For this report I calculated the elastic constant C11, Poisson's ratio and lattice parameter a of 15 crystals with the zinc-blende structure with PET-OMat-S, using UPET, and the results are collected in the table.

```
crystal  C11 (GPa)  Poisson's ratio   a (Å)
BAs          257.3            0.144  4.8180
BeTe          94.1            0.213  5.6670
SiSn          87.6            0.217  6.0720
GaAs          95.2            0.233  5.7554
AlAs         103.6            0.251  5.7332
InAs          72.2            0.274  6.1925
ZnSe          78.8            0.286  5.7397
ZnS           97.0            0.292  5.4474
HgS           59.5            0.336  5.9985
CdSe          56.8            0.343  6.2075
ZnO          156.9            0.355  4.6287
TiC          204.5            0.356  4.7358
NbC          248.1            0.376  4.8623
FeN          299.7            0.396  4.2254
CuCl          59.4            0.409  5.4034
```

I found the highest elastic constant C11 for FeN, at 299.7 GPa, while the lowest belongs to CdSe, at 56.8 GPa. Crystals with a higher elastic constant C11 mostly have a smaller lattice parameter a, though this is a tendency and not a strict rule.

I noticed at least one case that does not fit. With 95.2 GPa, the elastic constant C11 of GaAs is higher than the 59.4 GPa of CuCl, but the lattice parameter a of GaAs is larger, at 5.7554 Å against 5.4034 Å. The crystals ZnO 156.9 GPa, ZnS 97.0 GPa, ZnSe 78.8 GPa differ only in one element, which moves down a group. Along this series the elastic constant C11 decreases every time.